### Table of effective electron mass and band gap for crystals of two elements

This table contains calculated effective electron mass and band gap for 6 crystals of two elements. Method: rSCAN. Program: GPAW.

```
crystal            electron mass (mₑ)  band gap (eV)
CdSe (wurtzite)                 0.094          1.055
BAs (zinc blende)               0.286          1.393
Mg3P2 (Pn-3m)                   0.314          1.387
MgTe2 (Pa-3)                    0.519          1.399
MgSe2 (Pa-3)                    0.666          2.056
CrSi2 (P6_422)                  0.894          0.546
```

Of all entries, MgSe2 has the largest band gap, 2.056 eV, and CrSi2 the smallest band gap, 0.546 eV. Sorting the entries by band gap does not bring the effective electron mass into any clear order. Averaged over the 3 crystals that contain magnesium, the band gap is 1.614 eV. Over the others it is 0.998 eV.